### Table of gap between filled and empty levels and change in volume per atom for point defects in crystals that contain oxygen

The table lists the gap between filled and empty levels and change in volume per atom of 13 point defects in crystals that contain oxygen, calculated with r2SCAN in the unnamed plane-wave code.

| crystal | crystal structure | defect | gap between filled and empty levels (eV) | change in volume (%) |
|---|---|---|---|---|
| BiFeO3 | R3c | Zn-doped, cell of 30 atoms | 0.0 | -4.2 |
| CaWO4 | I4_1/a | Mg-doped, cell of 24 atoms | 4.3 | -4.1 |
| InAgO2 | R-3m | Al-doped, cell of 28 atoms | 0.9 | -4.0 |
| Sr3V2O8 | R-3m | Na-doped, cell of 26 atoms | 0.0 | -0.6 |
| La2Ti2O7 | Cmc2_1 | V-doped, cell of 44 atoms | 1.1 | -0.2 |
| Ba3SrMo4O16 | P1 | F-doped, cell of 48 atoms | 0.9 | -0.2 |
| Ga2O3 | C2/m | Cu-doped, cell of 30 atoms | 0.3 | 0.1 |
| YNbO4 | C2/c | 6.25% N | 1.2 | 0.6 |
| LuScAl2O6 | P-3m1 | F-doped, cell of 30 atoms | 0.0 | 1.1 |
| CaTiO3 | Pnma | 12.5% Ta | 0.0 | 1.3 |
| Li2PNO2 | Cmc2_1 | Si-doped, cell of 36 atoms | 0.4 | 1.6 |
| ZnGa2O4 | spinel | Ge-doped, cell of 28 atoms | 1.0 | 3.0 |
| TiO2 | P4_2/mnm | P-doped, cell of 24 atoms | 1.0 | 9.3 |

The largest change in volume per atom belongs to P-doped TiO2 at 9.3 %, the smallest change in volume per atom to Zn-doped BiFeO3 at -4.2 %. There is no clear link between change in volume per atom and gap between filled and empty levels here. Of the crystals, 3 contain titanium. Their mean change in volume per atom is 3.5 %, against -0.7 % for the others.